**Calculated formation energy, lattice parameter a and density of states near the Fermi level for crystals of space group Immm that contain ruthenium**

None of the values in this table are measured. The formation energy, lattice parameter a and density of states near the Fermi level of these 8 crystals of space group Immm that contain ruthenium come from PBEsol calculations carried out in GPAW 26.7.0.

| crystal | formation energy (eV/atom) | a (Å) | DOS within 0.2 eV of the Fermi level (states/eV per atom) |
|---|---|---|---|
| Rh2Ru | 0.010 | 2.67 | 0.9 |
| NiCu2Ru2 | 0.136 | 2.65 | 0.8 |
| Co2RuSi6 | -0.472 | 3.78 | 0.4 |
| NiRu2 | 0.064 | 2.65 | 1.0 |
| CoRu2Si6 | -0.451 | 3.65 | 0.3 |
| PtRu2 | 0.009 | 2.69 | 0.8 |
| AlRu3 | -0.109 | 2.89 | 0.9 |
| Ni2RuSi6 | -0.461 | 3.81 | 0.2 |

The highest density of states near the Fermi level in the table belongs to NiRu2, at 1.0 states/eV per atom, and the lowest to Ni2RuSi6, at 0.2 states/eV per atom. A higher density of states near the Fermi level usually goes with a smaller lattice parameter a in this table. This is a tendency, and it has exceptions. The tendency does not hold everywhere. Take AlRu3 and NiCu2Ru2: AlRu3 has the higher density of states near the Fermi level, 0.9 states/eV per atom against 0.8 states/eV per atom, but its lattice parameter a of 2.89 Å is larger than the 2.65 Å of NiCu2Ru2.